Table of density, volume per atom and net spin moment per atom for crystals of space group P-42_1m

Calculated values of the density, volume per atom and net spin moment per atom follow for 6 crystals of space group P-42_1m. The method is PBEsol, and the program is VASP.

```
crystal     density (g/cm³)  volume per atom (Å³)  net moment per atom (μB)
Ta2CuO6               8.467                 11.36                     0.111
TiTaO4                7.268                 11.15                     0.142
TiVO4                 4.503                 10.01                     0.167
HfVO4                 7.394                 10.98                     0.167
Cr3GeP                6.373                 13.53                     0.183
Ba2CoSi2O7            4.578                 15.17                     0.250
```

The largest net spin moment per atom belongs to Ba2CoSi2O7 (0.250 μB), the smallest net spin moment per atom to Ta2CuO6 (0.111 μB). Crystals with a higher density mostly have a smaller net spin moment per atom. An exception: Cr3GeP, with a higher density than TiVO4 (6.373 g/cm³ against 4.503 g/cm³), has a net spin moment per atom of 0.183 μB, which is larger than the 0.167 μB of TiVO4. Compare TiVO4 and Ba2CoSi2O7: density 4.503 g/cm³ and 4.578 g/cm³, net spin moment per atom 0.167 μB and 0.250 μB. The first pair is close, the second is not.